The table lists mean nearest-neighbour distance, electron affinity and surface energy for 15 films that contain antimony. All values were calculated at the PBEsol level with the unnamed plane-wave code.

```
crystal             crystal structure    film  mean nearest-neighbour distance (Å)  electron affinity (eV)  surface energy (J/m²)
GeSb2Te2Se2(10-11)               R-3m  11.0 Å                               2.7131                   4.457                   0.29
GaIn4Sb5(11-20)                   R3m   4.6 Å                               2.7316                   3.799                   0.38
Ga3InSb2AsP(010)                   Cm   6.3 Å                               2.4726                   4.741                   0.59
SrCaCd4Sb4(010)                  C2/m   4.7 Å                               2.8912                   3.259                   0.50
SrCaSbI(110)                   P4/mmm  16.5 Å                               3.1639                   3.250                   0.28
AlGaIn3Sb5(11-20)                 R3m   9.0 Å                               2.7295                   3.946                   0.46
Ga5Sb3As2(100)                   Imm2   6.3 Å                               2.5263                   4.718                   0.62
GaSb(11-20)                  wurtzite   6.5 Å                               2.6326                   4.492                   0.51
Al2SbP(11-20)                     R3m  10.3 Å                               2.4247                   4.632                   0.64
K2BiSbTe4(010)                   C2/m  11.2 Å                               3.1031                   3.452                   0.37
GaAlSb2(110)                    I-42d   8.7 Å                               2.6446                   4.121                   0.59
In5Sb2P3(100)                    Imm2   6.5 Å                               2.5932                   4.564                   0.58
AlIn4Sb2P3(010)                    Cm   6.4 Å                               2.5271                   4.630                   0.60
CaMg2Sb2(10-11)                 P-3m1  10.6 Å                               2.8501                   3.991                   0.80
In2SbAs(110)                    I-42d   6.7 Å                               2.6756                   4.540                   0.52
```

The electron affinity ranges from 3.250 eV for SrCaSbI(110) to 4.741 eV for Ga3InSb2AsP(010). The electron affinity and the mean nearest-neighbour distance tend to move in opposite directions. An example against the trend: GeSb2Te2Se2(10-11) has an electron affinity of 4.457 eV, GaAlSb2(110) one of 4.121 eV. The mean nearest-neighbour distance of GeSb2Te2Se2(10-11) is 2.7131 Å, which is larger than 2.6446 Å for GaAlSb2(110). The mean electron affinity is 3.500 eV for the 3 crystals that contain calcium. It is 4.341 eV for all other entries.